Table: net spin moment per atom, density and elastic constant C12 of crystals of three elements

The following table covers 8 crystals of three elements. It shows their calculated net spin moment per atom, density and elastic constant C12, obtained with PBEsol in the unnamed code.

```
crystal   structure  net moment per atom (μB)  density (g/cm³)  C12 (GPa)
Fe2NiSn       F-43m                      1.26              9.2        161
Mn3CdGe2     P6/mmm                      1.14              7.4         42
VCdO3          P4mm                      0.11              5.9         99
Ni3SeO6          R3                      0.59              6.1        154
Co3Ni2Pt   I4_1/amd                      1.14             12.0        185
ZnFeCo2     Heusler                      1.19              9.0        185
Cr2CdO4      spinel                      0.86              5.9        161
SrMnF6        Fm-3m                      0.38              2.9         11
```

For most crystals here, the elastic constant C12 and the density change in the same direction. A higher elastic constant C12 usually comes with a higher density. The tendency does not hold everywhere. Take Cr2CdO4 and Mn3CdGe2. The elastic constant C12 of Cr2CdO4 is 161 GPa and that of Mn3CdGe2 is 42 GPa, so Cr2CdO4 has the higher elastic constant C12. Even so, the density of Cr2CdO4 is lower than that of Mn3CdGe2, 5.9 g/cm³ compared with 7.4 g/cm³. Of the crystals in the table, 3 contain nickel. These have a mean elastic constant C12 of 167 GPa. The other crystals have a mean of 100 GPa.